Calculated transverse speed of sound, estimated Vickers hardness, Poisson's ratio and formation energy for crystals that contain gallium

This table contains 11 crystals that contain gallium with their transverse speed of sound, estimated Vickers hardness, Poisson's ratio and formation energy, calculated with PET-MAD-S 1.6 in UPET.

```
crystal,structure,transverse speed of sound (km/s),estimated Vickers hardness (GPa),Poisson's ratio,formation energy (eV/atom)
GaB3P4,Cm,5.7,17,0.18,-0.34
AlGa4P5,I-4m2,3.6,7,0.24,-0.56
AlGa5As3P2N,Cm,3.2,8,0.24,-0.43
Ga3As2N,Cmc2_1,3.1,8,0.25,-0.36
Al2Ga3In2BP8,Pm,3.6,7,0.25,-0.41
AlGa3SbP3,Amm2,3.1,6,0.25,-0.40
AlGa4Sb5,R3m,2.3,4,0.26,-0.24
Ga6AsN5,P31m,3.8,13,0.26,-0.47
Al3GaInSb5,Cm,2.3,4,0.28,-0.25
GaIn3Sb4,P-43m,2.0,3,0.29,-0.23
GaIn2N3,Imm2,3.2,10,0.30,-0.27
```

In most cases, the higher the formation energy, the lower the transverse speed of sound. The tendency does not hold for GaB3P4 compared with AlGa5As3P2N. Although GaB3P4 has the higher formation energy (-0.34 eV/atom, against -0.43 eV/atom for AlGa5As3P2N), its transverse speed of sound of 5.7 km/s is higher than the 3.2 km/s of AlGa5As3P2N. Crystals that contain antimony (4 entries) have a mean formation energy of -0.28 eV/atom, the others one of -0.41 eV/atom. Of all entries, GaIn3Sb4 has the highest formation energy, at -0.23 eV/atom, and AlGa4P5 the lowest, at -0.56 eV/atom.

The data say nothing about whether the crystals can be prepared. Some of them are purely hypothetical.